Crystals that contain gallium: estimated Vickers hardness, band gap and volume per atom

We calculated the estimated Vickers hardness, band gap and volume per atom of 7 crystals that contain gallium with r2SCAN+D3(BJ), using GPAW. The results are shown in the table below.

\begin{tabular}{lrrrr}
\hline
crystal & structure & estimated Vickers hardness (GPa) & band gap (eV) & volume per atom (Å³) \\
\hline
AlGaSbAs & Pmm2 & 5.9 & 0.5 & 25.52 \\
AlGa2P3 & I-4m2 & 8.3 & 1.9 & 20.32 \\
GaIn3P4 & Amm2 & 5.8 & 1.0 & 24.01 \\
GaIn3Sb2P2 & Amm2 & 4.4 & 0.0 & 28.19 \\
AlGa2As3 & I-4m2 & 7.1 & 1.5 & 22.61 \\
AlGaSbP & Pmm2 & 6.4 & 0.6 & 24.19 \\
AlGaInP3 & P3m1 & 6.9 & 1.6 & 21.91 \\
\hline
\end{tabular}

The estimated Vickers hardness spans a range from 4.4 GPa for GaIn3Sb2P2 up to 8.3 GPa for AlGa2P3. These are the lowest and highest values in the table. There is a tendency in the table: where the estimated Vickers hardness is higher, the volume per atom is usually smaller. It is a tendency, not a strict law, so some crystals may not follow it.

We can see an exception when we compare AlGaSbAs with GaIn3P4. AlGaSbAs has the higher estimated Vickers hardness (5.9 GPa against 5.8 GPa), and yet its volume per atom of 25.52 Å³ is larger than the 24.01 Å³ of GaIn3P4. If we pick out the 3 crystals that contain antimony, their mean estimated Vickers hardness comes to 5.6 GPa. The others have a mean estimated Vickers hardness of 7.0 GPa. Calculations like these cannot show whether all of the crystals can be made, and some of them have so far existed only on paper.